**Calculated minimum optical phonon frequency and density of crystals that contain aluminium**

Each row of the table is one of 9 crystals that contain aluminium. The columns give the minimum optical phonon frequency and density. These are results of SevenNet-l3i5 calculations in SevenNet.

| crystal | structure | min. optical phonon at Γ (cm⁻¹) | density (g/cm³) |
|---|---|---|---|
| ScTa2AlO8 | P2 | 100.7 | 6.97 |
| Y2ScAlO6 | P-6m2 | 99.0 | 4.42 |
| AlCoNiRe | P4mm | 93.1 | 11.09 |
| ScAlGaInS6 | R3 | 77.7 | 3.72 |
| Ti4TaAlGa4 | C2/m | 68.0 | 7.05 |
| Hf3V3Al6C10 | P-3m1 | 39.7 | 6.68 |
| InAlSb2 | Pmn2_1 | 30.4 | 4.83 |
| Al3Cu5 | P-6m2 | -72.3 | 6.05 |
| Al4CuRu | Cmmm | -83.3 | 5.32 |

The highest density in the table belongs to AlCoNiRe, at 11.09 g/cm³. The lowest belongs to ScAlGaInS6, at 3.72 g/cm³. Compare the density with the minimum optical phonon frequency. No clear pattern appears.

Check the phonon table for negative frequencies. Each one stands for an imaginary frequency. Their presence means that this form of the structure is not stable.